The density, formation energy and maximum zone-centre phonon frequency without LO shift of crystals that contain thallium

Here are 12 crystals that contain thallium, each with its density, formation energy and maximum zone-centre phonon frequency without LO shift. None of these numbers is measured. They come from PET-OMAD-S calculations that I ran in UPET 0.3.1.

| crystal | structure | density (g/cm³) | formation energy (eV/atom) | max. phonon at Γ, no LO shift (cm⁻¹) |
|---|---|---|---|---|
| TlSbI4 | Cmmm | 5.159 | −0.52 | 141.6 |
| TlPbI3 | cubic perovskite | 5.597 | −0.58 | 91.8 |
| TlPbBr3 | R-3c | 5.944 | −0.93 | 152.3 |
| Tl2IBr | P4/mmm | 6.697 | −0.78 | 64.7 |
| TlCuSe2 | I-42d | 7.047 | −0.21 | 200.8 |
| Tl2SnSe3 | P-1 | 7.221 | −0.34 | 240.9 |
| SrTl | CsCl type | 7.421 | −0.47 | 90.3 |
| Tl4TeSeC2 | R3m | 8.715 | 0.83 | 456.8 |
| CaTl2Sn | P4/mmm | 8.880 | −0.34 | 160.3 |
| Tl2PdSi2 | P-3m1 | 8.884 | 0.15 | 452.8 |
| InTl5Bi6 | I4/mmm | 11.303 | 0.03 | 83.3 |
| LuYTl6 | P4/mmm | 12.166 | −0.25 | 118.3 |

Of all the crystals in the table, LuYTl6 has the highest density, 12.166 g/cm³. The lowest density, 5.159 g/cm³, belongs to TlSbI4. I see a general tendency for the density to be higher when the formation energy is higher. It is a tendency, not a law.

Tl4TeSeC2 and LuYTl6 break the pattern. With 0.83 eV/atom, Tl4TeSeC2 has the higher formation energy (against −0.25 eV/atom for LuYTl6), while its density of 8.715 g/cm³ is lower than the 12.166 g/cm³ of LuYTl6. If I separate the 3 crystals that contain iodine from the others, their mean density comes to 5.818 g/cm³, compared with 8.620 g/cm³.